This entry collects volume per atom and band gap of 9 crystals of space group C2, each obtained with HISS in the unnamed plane-wave code.

```
crystal       volume per atom (Å³)  band gap (eV)
TiTaSi3Ge                     14.4            0.0
TiNbSi3Ge                     14.4            0.0
Cu4AuSn                       14.5            0.0
HfTiSi3Ge                     15.2            0.0
ZrTiSi3Ge                     15.4            0.0
Ga2Cu2Se3S                    21.0            2.2
Al2GaInB2Sb6                  25.6            0.6
Ga2Ag2TeSe3                   26.1            1.8
In2Ag2TeSe3                   29.3            1.4
```

A larger band gap generally goes with a larger volume per atom across these crystals. The tendency does not hold for Ga2Cu2Se3S and In2Ag2TeSe3. With a larger band gap (2.2 eV against 1.4 eV), Ga2Cu2Se3S still has a smaller volume per atom (21.0 Å³ against 29.3 Å³).